Calculated values of band gaps are tabulated for 12 crystals that contain oxygen. The method is PBEsol+D3 and the program GPAW 26.7.0. Before these calculations, the structures were relaxed with PBE. The mean atomic mass needs no calculation beyond the formula itself.

```
crystal,mean atomic mass (u),band gap (eV)
AlGaIn2O6 (Cm),42.2,1.5
LiAlSi2O6 (C2/c),18.6,5.3
GaAsO4 (P3_121),34.8,3.0
LaAgO2 (P-6m2),69.7,0.0
GaPO4 (P3_121),27.4,4.4
MgZn2O3 (Cmc2_1),33.8,1.3
GaSbO4 (P3_121),42.6,2.1
NaInO2 (P4mm),42.5,0.0
BaNa2MgP2O8 (P-3),28.4,4.9
GaBiO4 (P3_121),57.1,1.0
MgZnO2 (Cmmm),30.4,1.9
Al2O3 (R-3c),20.4,5.8
```

Where the mean atomic mass is higher, the band gap is mostly smaller. GaSbO4 and MgZn2O3 go against this: GaSbO4 has the higher mean atomic mass (42.6 u against 33.8 u), yet its band gap is larger (2.1 eV against 1.3 eV).